The table lists the mean nearest-neighbour distance and density of 8 crystals of space group Fd-3m, calculated with MACE-MPA-0 in MACE 0.3.16. The column with the mean atomic mass follows from the formula alone.

\begin{tabular}{lrrr}
\hline
crystal & mean nearest-neighbour distance (Å) & density (g/cm³) & mean atomic mass (u) \\
\hline
Sc2Ti2O7 & 1.999 & 4.1 & 27 \\
TaTlO3 & 2.166 & 9.2 & 87 \\
Fe3Mo3N & 2.225 & 9.3 & 67 \\
Cu3S4 & 2.284 & 4.5 & 46 \\
FeCoSi4 & 2.331 & 4.8 & 38 \\
Co & 2.435 & 8.5 & 59 \\
RbOs2Se6 & 2.614 & 6.2 & 104 \\
LiGa & 2.701 & 4.2 & 38 \\
\hline
\end{tabular}

A plot of the mean atomic mass against the mean nearest-neighbour distance would show no clear trend for this set. The mean nearest-neighbour distance ranges from 1.999 Å for Sc2Ti2O7 to 2.701 Å for LiGa.